The density, lattice parameter c, band gap and lattice parameter b of 9 crystals of space group Pm that contain arsenic are collected here. Each value is the result of a calculation with PBE+D3(BJ) in CP2K.

| crystal | density (g/cm³) | c (Å) | band gap (eV) | b (Å) |
|---|---|---|---|---|
| GaInAs2 | 5.353 | 10.003 | 0.000 | 4.165 |
| AlIn3As2N2 | 5.938 | 8.085 | 0.000 | 3.663 |
| Ga5InSb2AsP3 | 4.951 | 10.049 | 0.173 | 4.103 |
| Ga3InAs3P | 5.082 | 8.140 | 0.235 | 4.054 |
| AlGa2InAs3P | 4.725 | 8.135 | 0.642 | 4.049 |
| Al4SbAs2P | 3.609 | 8.123 | 0.739 | 4.058 |
| GaAlAs2 | 4.442 | 9.584 | 0.908 | 4.015 |
| Al3InAs2P2 | 3.708 | 6.959 | 1.048 | 4.007 |
| Al3InAs3P | 3.997 | 8.113 | 1.252 | 4.042 |

Ga5InSb2AsP3 has the largest lattice parameter c in the table, 10.049 Å. The smallest lattice parameter c belongs to Al3InAs2P2, at 6.959 Å. As a rule here, the lattice parameter c is larger in crystals whose lattice parameter b is larger. Not every crystal fits. Al4SbAs2P has the larger lattice parameter b (4.058 Å, against 4.015 Å for GaAlAs2) but the smaller lattice parameter c (8.123 Å, against 9.584 Å).